Here I collect 10 crystals of space group Pnma together with their Young's modulus, maximum zone-centre phonon frequency without LO shift and linear thermal expansion coefficient at 300 K. All values come from my own PET-OMAD-S calculations in UPET 0.3.1.

| crystal | Young's modulus (GPa) | max. phonon at Γ, no LO shift (cm⁻¹) | linear thermal expansion at 300 K (×10⁻⁶/K) |
|---|---|---|---|
| HfRuSi | 228.3 | 402 | 8 |
| TiSi | 237.4 | 457 | 8 |
| CaF2 | 83.5 | 412 | 20 |
| LaGe | 69.9 | 159 | 16 |
| ZrMoSi | 264.3 | 394 | 7 |
| Sr2Si | 51.5 | 248 | 16 |
| CoB | 417.6 | 717 | 6 |
| PdSi | 161.0 | 382 | 11 |
| HfPtSi | 239.7 | 381 | 9 |
| Sr2Ge | 50.4 | 159 | 18 |

Where the Young's modulus is higher, the linear thermal expansion coefficient at 300 K is mostly smaller. Compare CaF2 and Sr2Si. The Young's modulus is 83.5 GPa for CaF2 and 51.5 GPa for Sr2Si, the linear thermal expansion coefficient at 300 K 20 ×10⁻⁶/K and 16 ×10⁻⁶/K. Here the crystal with the higher Young's modulus has the larger linear thermal expansion coefficient at 300 K, contrary to the trend. At one end of the range in linear thermal expansion coefficient at 300 K stands CaF2 with 20 ×10⁻⁶/K, at the other CoB with 6 ×10⁻⁶/K. The 6 crystals that contain silicon have a mean linear thermal expansion coefficient at 300 K of 10 ×10⁻⁶/K, the others one of 15 ×10⁻⁶/K.